## Results for crystals of space group P3m1: bulk modulus and density

Scope: 8 crystals of space group P3m1. Quantities: bulk modulus and density. Method: PET-OMat-S, run in UPET 0.3.1. No calculation is needed for the mean atomic mass, which follows from the formula.

<table>
<tr><th>crystal</th><th>bulk modulus (GPa)</th><th>density (g/cm³)</th><th>mean atomic mass (u)</th></tr>
<tr><td>Ge2Pb3C</td><td>42</td><td>7.5</td><td>129.8</td></tr>
<tr><td>Mg5HgTeSe5</td><td>42</td><td>4.1</td><td>70.4</td></tr>
<tr><td>Zn5CoO6</td><td>129</td><td>5.4</td><td>40.2</td></tr>
<tr><td>NbSiC2</td><td>187</td><td>4.8</td><td>36.3</td></tr>
<tr><td>HfWN2</td><td>205</td><td>12.0</td><td>97.6</td></tr>
<tr><td>NiAgIr2</td><td>212</td><td>15.8</td><td>137.8</td></tr>
<tr><td>Lu3ScOs8</td><td>220</td><td>16.6</td><td>174.3</td></tr>
<tr><td>TiW3CN3</td><td>327</td><td>13.2</td><td>81.7</td></tr>
</table>

As a rule, the density is higher for the crystals whose bulk modulus is higher. One exception is NbSiC2 against Ge2Pb3C: NbSiC2 has the higher bulk modulus (187 GPa against 42 GPa), yet its density is lower (4.8 g/cm³ against 7.5 g/cm³).